### Maximum zone-centre phonon frequency without LO shift and density across crystals of four elements

The table below lists the maximum zone-centre phonon frequency without LO shift and density of 18 crystals of four elements, all calculated with PET-OMat-S in UPET.

```
crystal                max. phonon at Γ, no LO shift (cm⁻¹)  density (g/cm³)
Ta5V2SiC6 (R3m)                                       665.4             11.5
AlGa2In3P6 (C2)                                       396.2              4.1
Y3Al2InN6 (P31m)                                      667.2              4.7
HfTiMoN3 (P3m1)                                       522.0              9.6
Al4Co2NiIr (P4/mmm)                                   420.1              8.0
ZrTi2Mo2N5 (C2/m)                                     670.3              7.2
SrMg2CdH8 (P-3m1)                                    1366.1              2.9
AlRuBi2O6 (Pmm2)                                      658.8              8.7
MnFe2Ni5Pd4 (P4mm)                                    258.8              9.6
Al3Ga2Sb2As3 (R3m)                                    357.6              4.3
YAlInN3 (P4mm)                                        766.6              6.1
BaZrIr6Si4 (P6/mmm)                                   490.1             12.3
La2Al3Ga3Pd4 (P6/mmm)                                 394.4              7.3
Al2Ga6AsP7 (P3m1)                                     440.6              3.7
Y2AlRuO6 (Fm-3m)                                      867.2              6.0
ZrTaNbN3 (Imm2)                                       560.4              9.9
Ti2CrNiO6 (R3)                                        668.0              4.7
TiBeCdPb2 (P4/nmm)                                    438.7              8.0
```

I don't see any clear relation between maximum zone-centre phonon frequency without LO shift and density in this table. 3 of the crystals contain zirconium. Their density averages 9.8 g/cm³, while the others come to 6.6 g/cm³.